# Computed maximum gap near the Fermi level and change in volume per atom of point defects in crystals that contain barium

The table lists 10 point defects in crystals that contain barium with their maximum gap near the Fermi level and change in volume per atom. All values were calculated with HSE06 in the unnamed plane-wave code.

```
crystal     crystal structure                      defect  max. gap near the Fermi level (eV)  change in volume (%)
BaGeB2O6                  R-3   N-doped, cell of 40 atoms                                3.38                 0.634
BaSnO3       cubic perovskite                     16.7% S                                1.27                12.321
BaWO4                  I4_1/a   S-doped, cell of 24 atoms                                4.75                 4.939
BaLa2PdO5              P4/mbm  Se-doped, cell of 36 atoms                                3.65                 4.128
Ba2LaTaO6                 R-3   S-doped, cell of 30 atoms                                4.00                 3.416
BaNi2As2O8                R-3   P-doped, cell of 52 atoms                                4.80                -0.958
BaSi2                    Pnma  Zn-doped, cell of 48 atoms                                1.01                -0.004
BaTiO3                   P4mm                      25% Sr                                3.38                -2.049
BaO                 NiAs type                    4.17% Br                                3.79                 3.223
Ba3SiO5                I4/mcm   S-doped, cell of 36 atoms                                4.99                 4.488
```

S-doped Ba3SiO5 has the largest maximum gap near the Fermi level, with 4.99 eV. Zn-doped BaSi2 has the smallest, with 1.01 eV. No clear link between the maximum gap near the Fermi level and the change in volume per atom appears in these data. S-doped BaWO4 and P-doped BaNi2As2O8 have nearly the same maximum gap near the Fermi level, at 4.75 eV and 4.80 eV. Their values of the change in volume per atom differ clearly, at 4.939 % and -0.958 %.